## Films that contain gallium: electron affinity, band gap and ionisation energy

The table lists electron affinity, band gap and ionisation energy for 7 films that contain gallium. All values were calculated with LDA in SIESTA 5.4.2. Structure relaxation used a different method: PBE.

| crystal | crystal structure | film | electron affinity (eV) | band gap (eV) | ionisation energy (eV) |
|---|---|---|---|---|---|
| GaSb(110) | zinc blende | 8.8 Å | 4.126 | 0.523 | 4.648 |
| GaInBAs3(11-20) | P3m1 | 7.9 Å | 4.275 | 0.716 | 4.991 |
| GaP(0001) | R-3m | 6.4 Å | 3.416 | 1.605 | 5.021 |
| GaAlSb2(010) | Cm | 4.4 Å | 3.852 | 1.210 | 5.062 |
| AlGaInAs3(010) | Imm2 | 10.4 Å | 4.310 | 0.800 | 5.111 |
| GaAs(10-10) | wurtzite | 7.0 Å | 4.026 | 1.119 | 5.146 |
| Al2GaAs3(100) | Imm2 | 6.1 Å | 5.016 | 0.339 | 5.355 |

The band gap and the electron affinity tend to move in opposite directions. Crystals with a larger band gap mostly have a smaller electron affinity. AlGaInAs3(010) and GaSb(110) form an exception. AlGaInAs3(010) has a larger band gap (0.800 eV against 0.523 eV). Its electron affinity is larger all the same (4.310 eV against 4.126 eV).

A mean band gap of 0.744 eV holds for the 4 crystals that contain arsenic. The remaining ones average 1.113 eV. For band gap, GaP(0001) leads with 1.605 eV. Al2GaAs3(100) comes last with 0.339 eV.